For 9 crystals of space group R3c, the density, formation energy and volume per atom were calculated with MACE-MPA-0 using MACE 0.3.16. The results are collected in the following table.

```
crystal  density (g/cm³)  formation energy (eV/atom)  volume per atom (Å³)
AlGaO3             5.160                       −2.58                 9.312
YAlSe3             4.719                       −1.25                24.827
LiTaO3             7.210                       −2.88                10.866
YScO3              4.573                       −3.67                13.209
LiTaSe3            6.297                       −0.73                22.405
Ag3PO3             6.802                       −0.92                14.040
LuAlO3             8.104                       −3.47                10.243
LiTaS3             4.806                       −0.93                19.631
LiNbS3             3.316                       −0.88                19.632
```

Of the crystals in the table, YAlSe3 has the largest volume per atom at 24.827 Å³, and AlGaO3 the smallest at 9.312 Å³. As a rule, the crystals whose volume per atom is larger are also those whose formation energy is higher. The tendency is not without exceptions. One departure from the trend concerns YScO3 and AlGaO3. With a volume per atom of 13.209 Å³, YScO3 lies above AlGaO3 at 9.312 Å³, but its formation energy, −3.67 eV/atom, is lower than that of AlGaO3, −2.58 eV/atom. The comparison of YAlSe3 with Ag3PO3 gives a further counterexample. Here YAlSe3 has the larger volume per atom (24.827 Å³ versus 14.040 Å³), and its formation energy, at −1.25 eV/atom, is nevertheless lower than the value of −0.92 eV/atom for Ag3PO3. The 5 crystals that contain oxygen have a mean volume per atom of 11.534 Å³, compared with 21.624 Å³ for the remaining ones.